Calculations with LDA in VASP were carried out for 12 point defects in crystals that contain silicon. The table gives the resulting defect formation energy, gap between filled and empty levels, outward shift of the neighbours and maximum shift of a host atom.

| crystal | crystal structure | defect | defect formation energy (eV) | gap between filled and empty levels (eV) | mean outward shift of neighbours (Å) | max. shift of a host atom (Å) |
|---|---|---|---|---|---|---|
| SiC | P3m1 | Si vacancy (site 2 of 5), cell of 39 atoms | 7.392 | 0.45 | 0.25 | 0.312 |
| ZrBeSi | Cmcm | Be-on-Si antisite, +0.75% biaxial strain in the (10-10) plane, cell of 24 atoms | 1.671 | 0.00 | -0.07 | 0.073 |
| Si14GeSn | P-42m | Si vacancy (site 3 of 5), cell of 31 atoms | 3.113 | 0.00 | -0.42 | 0.440 |
| Mg2SiGeN4 | P2_1 | Ge-on-Si antisite, cell of 32 atoms | 2.506 | 3.60 | 0.09 | 0.100 |
| ZrSi5N8 | I-4 | Si vacancy (site 2 of 2), cell of 27 atoms | 8.390 | 0.02 | 0.64 | 1.093 |
| Sr4SiIBr3 | P-43m | Br-on-Si antisite, cell of 36 atoms | -2.735 | 0.00 | 0.14 | 0.536 |
| Si2GeSn | Pmm2 | Sn-on-Si antisite (next to 2 Si and 2 Sn), +2% biaxial strain in the (001) plane, cell of 32 atoms | 0.057 | 0.00 | 0.16 | 0.164 |
| SiGeN2O | Cc | Si-on-Ge antisite, cell of 30 atoms | -2.781 | 3.97 | -0.09 | 0.178 |
| Si3N4 | P6_3/m | N vacancy (site 2 of 2), cell of 27 atoms | 3.384 | 0.00 | -0.11 | 0.214 |
| ZrSiO4 | I4_1/amd | O vacancy, cell of 35 atoms | 6.185 | 2.62 | -0.23 | 0.237 |
| SiSn | Imm2 | Sn vacancy (site 3 of 3), cell of 29 atoms | 0.948 | 0.00 | -0.78 | 2.520 |
| SiGe5N8 | I-4 | Si-on-Ge antisite (site 1 of 2), cell of 28 atoms | -2.390 | 2.49 | -0.09 | 0.093 |

Of the crystals in the table, the Si vacancy in ZrSi5N8 has the largest outward shift of the neighbours at 0.64 Å, and the Sn vacancy in SiSn the smallest at -0.78 Å. The defect formation energy and the outward shift of the neighbours do not appear to be related in any systematic way here.